**Cobalt-doped crystals that contain phosphorus: change in volume per atom and distance to the site's neighbours**

The change in volume per atom and distance to the site's neighbours given here for 10 cobalt-doped crystals that contain phosphorus are computed values. They come from r2SCAN calculations carried out with the unnamed code.

| crystal | crystal structure | defect | change in volume (%) | mean distance to neighbours (Å) |
|---|---|---|---|---|
| CuPN2 | I-42d | Co-doped, cell of 32 atoms | 1.34 | 1.8302 |
| LiFeP | P4/nmm | Co-doped, cell of 24 atoms | −0.28 | 2.1998 |
| GaP | zinc blende | Co-doped, cell of 54 atoms | −0.63 | 2.2648 |
| InP | zinc blende | Co-doped, cell of 32 atoms | −2.37 | 2.2977 |
| LaRu4P12 | Im-3 | Co-doped, cell of 34 atoms | −1.11 | 2.2983 |
| RuP4 | P-1 | Co-doped, cell of 30 atoms | −0.76 | 2.3431 |
| Cu3PSe4 | Pmn2_1 | Co-doped, cell of 32 atoms | −0.04 | 2.3747 |
| MnPt5P | P4/mmm | Co-doped, cell of 28 atoms | −0.79 | 2.3800 |
| Ti2AlPt2P | R3m | Co-doped, cell of 24 atoms | −2.23 | 2.4305 |
| Ti5Ni4P4 | I4/m | Co-doped, cell of 26 atoms | −0.20 | 2.5482 |

The distance to the site's neighbours of Co-doped Ti5Ni4P4 is the largest in this set, at 2.5482 Å. At the other end, Co-doped CuPN2 has a distance to the site's neighbours of 1.8302 Å. No clear trend links the distance to the site's neighbours to the change in volume per atom here.